**Table of transverse speed of sound, maximum zone-centre phonon frequency without LO shift and longitudinal speed of sound for crystals of two elements**

This entry collects the transverse speed of sound, maximum zone-centre phonon frequency without LO shift and longitudinal speed of sound of 8 crystals of two elements. The values are results of PET-OMat-S calculations performed with UPET.

```
crystal  structure  transverse speed of sound (km/s)  max. phonon at Γ, no LO shift (cm⁻¹)  longitudinal speed of sound (km/s)
LaCd     CsCl type                              1.21                                  97.3                                2.84
TaNb     CsCl type                              1.21                                 191.3                                4.02
ZnAg3         Cmmm                              1.54                                 180.1                                3.51
Ta6W          Fmmm                              1.59                                 161.2                                3.88
PtSi          Pnma                              2.25                                 407.5                                4.62
AlCu        P4/mmm                              2.63                                 255.9                                5.38
ScAs     rock salt                              3.23                                 217.9                                5.59
Co2Ni5        Immm                              3.26                                 277.4                                5.94
```

As a rule, the longitudinal speed of sound and the transverse speed of sound rise together in this table, although individual crystals may depart from this. An exception is found in TaNb and ZnAg3. The longitudinal speed of sound of TaNb is higher (4.02 km/s against 3.51 km/s), but its transverse speed of sound, at 1.21 km/s, is lower than that of ZnAg3, at 1.54 km/s. At the upper end of the range in longitudinal speed of sound stands Co2Ni5, with 5.94 km/s. At the lower end stands LaCd, with 2.84 km/s.